### The surface energy and band gap of films with (110) faces from calculations

For 11 films with (110) faces, we compute the surface energy and band gap with PBEsol, using ABINIT, and collect the results in the table below.

| crystal | crystal structure | film | surface energy (J/m²) | band gap (eV) |
|---|---|---|---|---|
| RbBr(110) | rock salt | 14.5 Å | 0.211 | 3.8 |
| ZnTe(110) | zinc blende | 6.4 Å | 0.359 | 1.4 |
| Li(110) | bcc | 9.7 Å | 0.515 | 0.0 |
| SiO2(110) | C222_1 | 4.4 Å | 0.569 | 5.5 |
| LiMgPtSn(110) | F-43m | 4.5 Å | 0.951 | 0.0 |
| Al(110) | I4/mmm | 10.0 Å | 1.077 | 0.0 |
| LaP(110) | rock salt | 12.7 Å | 1.281 | 0.0 |
| CdO(110) | rock salt | 10.0 Å | 1.360 | 0.0 |
| ZnNi(110) | P4/mmm | 11.3 Å | 1.933 | 0.0 |
| Ti(110) | fcc | 18.6 Å | 2.048 | 0.0 |
| TiAlRu2(110) | Heusler | 4.3 Å | 2.594 | 0.0 |

Crystals with a larger band gap tend to have a lower surface energy. The trend breaks for SiO2(110) and ZnTe(110). Although the band gap of SiO2(110) is larger (5.5 eV, compared with 1.4 eV for ZnTe(110)), the surface energy of SiO2(110) is higher (0.569 J/m², compared with 0.359 J/m²).